## Band gaps, crystals that contain oxygen

Band gaps of 10 crystals that contain oxygen, from r2SCAN+rVV10 calculations in VASP 6.6.1. The structures used had been relaxed with PBE. Mean atomic mass: from the formula, not from the calculations.

| crystal | structure | band gap (eV) | mean atomic mass (u) |
|---|---|---|---|
| HfNbPb2O6 | P4/mmm | 0.0 | 78.18 |
| HfWO4 | P-42_1m | 0.0 | 71.05 |
| BiAsO4 | Cmcm | 2.2 | 57.98 |
| HfNbGe2O6 | P4/mmm | 0.0 | 51.27 |
| CaRuO3 | I4/mcm | 0.0 | 37.83 |
| LuTiAl2O6 | P4/mmm | 0.0 | 37.28 |
| ZrTiO4 | I-4m2 | 2.6 | 33.85 |
| ZrSi2SnO8 | Immm | 2.8 | 32.84 |
| MgZnO2 | R-3m | 3.1 | 30.42 |
| AlHO2 | Pnma | 6.3 | 15.00 |

For the 3 crystals that contain hafnium, the mean band gap is 0.0 eV, compared with 2.4 eV for the rest. Mostly, a crystal with a larger band gap has a lower mean atomic mass. An exception is BiAsO4: its band gap is larger than that of LuTiAl2O6 (2.2 eV against 0.0 eV), yet its mean atomic mass is higher (57.98 u against 37.28 u).